### Calculated longitudinal speed of sound and Debye temperature for crystals of space group P4/mmm that contain lead

The values in the following table are the longitudinal speed of sound and Debye temperature of 8 crystals of space group P4/mmm that contain lead. I obtained them from PBEsol calculations carried out in VASP.

```
crystal    longitudinal speed of sound (km/s)  elastic Debye temperature (K)
AgPb                                     2.59                             97
CaPb                                     3.00                            181
CaSn2Pb                                  3.21                            190
SrPbTe2                                  3.22                            182
SnPbSe2                                  3.61                            222
BaPbF4                                   3.99                            249
CaPbF4                                   4.55                            309
Sr2HfPbO6                                5.82                            444
```

No crystal here exceeds the Debye temperature of Sr2HfPbO6, which is 444 K, and none falls below that of AgPb, which is 97 K. I see a general tendency for the Debye temperature to be higher in crystals whose longitudinal speed of sound is higher. SrPbTe2 has a higher longitudinal speed of sound than CaSn2Pb (3.22 km/s against 3.21 km/s), yet its Debye temperature is lower: 182 K against 190 K.